### Ionisation energy and electron affinity of films with (0001) faces

This update covers 13 films with (0001) faces, with the ionisation energy and electron affinity of each calculated with LDA in GPAW 26.7.0. Before these calculations, we relaxed all structures with PBEsol.

| crystal | crystal structure | film | ionisation energy (eV) | electron affinity (eV) |
|---|---|---|---|---|
| SiO2(0001) | P3_221 | 9.1 Å | 8.4 | 4.588 |
| Al5InO9(0001) | – | 13 Å, In at the surface | 4.8 | 2.807 |
| Si3N4(0001) | P6_3/m | 7.3 Å | 6.1 | 4.153 |
| GeO2(0001) | P3_121 | 9.5 Å | 8.5 | 5.074 |
| Ge3N4(0001) | P6_3/m | 7.7 Å | 6.2 | 5.424 |
| ScAl5O9(0001) | – | 13 Å, Sc at the surface | 3.2 | 1.237 |
| Y2O3(0001) | P-3m1 | 11.6 Å | 6.7 | 2.556 |
| Al2O3(0001) | R-3c | 4.3 Å | 6.0 | 2.460 |
| YIn3O6(0001) | – | 10 Å, Y at the surface | 4.2 | 2.328 |
| Ga2O3(0001) | R-3c | 9.0 Å | 7.3 | 4.379 |
| In2O3(0001) | – | 10 Å, In at the surface | 7.0 | 5.643 |
| SiGe(0001) | R-3m | 19.2 Å, H-capped | 4.6 | 3.923 |
| Al5GaO9(0001) | – | 13 Å, Ga at the surface | 6.6 | 2.625 |

- The ionisation energy ranges from 3.2 eV for ScAl5O9(0001) up to 8.5 eV for GeO2(0001).
- On the whole, the ionisation energy follows the electron affinity upward, although some crystals may not fit the trend.
- A case that breaks the pattern is Si3N4(0001) next to Y2O3(0001). Its electron affinity is larger, 4.153 eV compared with 2.556 eV, and still its ionisation energy is lower, 6.1 eV compared with 6.7 eV.
- A further exception is Ge3N4(0001) compared with Ga2O3(0001). Although the electron affinity of Ge3N4(0001) is larger (5.424 eV versus 4.379 eV), its ionisation energy is lower (6.2 eV versus 7.3 eV).
- The mean ionisation energy is 5.2 eV among the 4 crystals that contain aluminium and 6.6 eV among those that don't.